**Computed net spin moment per atom and Fermi velocity for a set of crystals of two elements**

Each row of the table is one of 11 crystals of two elements, with its net spin moment per atom and Fermi velocity as obtained from MS2 calculations in GPAW 26.7.0. The calculations start from structures that were relaxed earlier with PBE.

| crystal | net moment per atom (μB) | mean Fermi velocity (×10⁵ m/s) |
|---|---|---|
| FeCo (CsCl type) | 2.374 | 4.936 |
| FeRh (CsCl type) | 2.183 | 3.116 |
| MnRh (CsCl type) | 2.048 | 4.439 |
| CoO (rock salt) | 1.328 | 1.189 |
| FeSe (NiAs type) | 1.157 | 3.026 |
| Co2Cu (CdI2 type) | 1.139 | 3.645 |
| Fe3Si (Fm-3m) | 1.035 | 1.616 |
| CoCu (R-3m) | 0.875 | 5.838 |
| FeTe (NiAs type) | 0.685 | 3.176 |
| CoW3 (Cu3Au type) | 0.334 | 4.827 |
| CrTe (NiAs type) | 0.001 | 2.903 |

There is no clear connection here between the Fermi velocity and the net spin moment per atom. The crystals FeRh and FeTe have nearly the same Fermi velocity, 3.116 ×10⁵ m/s and 3.176 ×10⁵ m/s, but clearly different values of the net spin moment per atom, 2.183 μB and 0.685 μB. The net spin moment per atom ranges from 0.001 μB for CrTe to 2.374 μB for FeCo.